## Table of ionisation energy and electron affinity for films with (11-20) faces that contain tin

For 7 films with (11-20) faces that contain tin, the table gives the ionisation energy and electron affinity as calculated with LDA in SIESTA. The structures entering these calculations are those obtained earlier by relaxation with PBEsol.

```
crystal          crystal structure             film  ionisation energy (eV)  electron affinity (eV)
SnPbSeS(11-20)                 R3m            8.4 Å                     4.6                    3.71
Si2GeSn(11-20)                 R3m  8.2 Å, H-capped                     4.7                    3.61
Ge3Sn(11-20)                   R3m  8.3 Å, H-capped                     4.5                    3.74
Si2Ge3Sn(11-20)               P3m1  8.1 Å, H-capped                     4.6                    3.46
GeSnSeS(11-20)                 R3m            8.0 Å                     4.9                    4.11
GeSn(11-20)                   R-3m  6.5 Å, H-capped                     4.8                    3.90
Si3Ge2Sn(11-20)               P3m1  4.0 Å, H-capped                     5.1                    3.08
```

No tendency connects the electron affinity with the ionisation energy among these crystals. The highest ionisation energy in the table belongs to Si3Ge2Sn(11-20), the lowest ionisation energy to Ge3Sn(11-20).